Calculated mean nearest-neighbour distance, density of states near the Fermi level and work function of films that contain niobium

The table below lists mean nearest-neighbour distance, density of states near the Fermi level and work function for 7 films that contain niobium. All values were calculated at the PBEsol level with Quantum ESPRESSO 7.5.

| crystal | crystal structure | film | mean nearest-neighbour distance (Å) | DOS within 0.2 eV of the Fermi level (states/eV per atom) | work function (eV) |
|---|---|---|---|---|---|
| Ti3Nb2C5(001) | – | 11 Å, Nb at the surface | 2.08 | 0.228 | 3.589 |
| Zr2NbN3(10-10) | P-3m1 | 11.0 Å | 2.14 | 0.455 | 3.828 |
| Ti2NbN3(110) | I4/mmm | 8.6 Å | 2.06 | 0.478 | 2.999 |
| TiNbSi2(010) | Immm | 4.5 Å | 2.57 | 0.581 | 3.804 |
| TaNbAsP(100) | Imm2 | 8.4 Å | 2.48 | 0.613 | 4.792 |
| Nb2PC(11-20) | P6_3/mmc | 8.2 Å | 2.23 | 0.621 | 4.114 |
| Nb2CuRh(110) | – | 8 Å, Cu at the surface | 2.64 | 1.096 | 4.122 |

In general, the density of states near the Fermi level is higher where the mean nearest-neighbour distance is larger. The relation is a tendency, not a rule. A counterexample is TiNbSi2(010) against Nb2PC(11-20): its mean nearest-neighbour distance is larger (2.57 Å against 2.23 Å), but its density of states near the Fermi level of 0.581 states/eV per atom is lower than the 0.621 states/eV per atom of Nb2PC(11-20). The 3 crystals that contain titanium have a mean density of states near the Fermi level of 0.429 states/eV per atom. For the others the mean is 0.696 states/eV per atom. In this table the density of states near the Fermi level is highest for Nb2CuRh(110) and lowest for Ti3Nb2C5(001), with values of 1.096 states/eV per atom and 0.228 states/eV per atom.